### Table of minimum direct gaps for crystals that contain gallium

Calculations with revPBE in GPAW gave minimum direct gaps for 8 crystals that contain gallium, as tabulated below. Crystal structures were relaxed beforehand with PBEsol. Mean atomic mass is taken from the formula and is not an output of the calculations.

| crystal | structure | minimum direct gap (eV) | mean atomic mass (u) |
|---|---|---|---|
| GaIn3Cu4O8 | P-3m1 | 0.83 | 49.77 |
| AlGa2InP4 | Cm | 1.42 | 50.64 |
| LiGaO2 | Pna2_1 | 3.54 | 27.17 |
| ScGaAs2O8 | P-4 | 4.05 | 32.71 |
| AgGaS2 | I-42d | 1.15 | 60.43 |
| Ba2TaGaN4 | P4mm | 0.79 | 72.67 |
| Sc3GaInN5 | Cm | 1.51 | 38.94 |
| GaIn3Cu4O8 | P2/m | 0.51 | 49.77 |

Crystals with a larger minimum direct gap mostly have a lower mean atomic mass. An exception: AgGaS2 has a minimum direct gap of 1.15 eV against 0.51 eV for GaIn3Cu4O8 (P2/m), so the larger value, but a mean atomic mass of 60.43 u against 49.77 u, which is higher.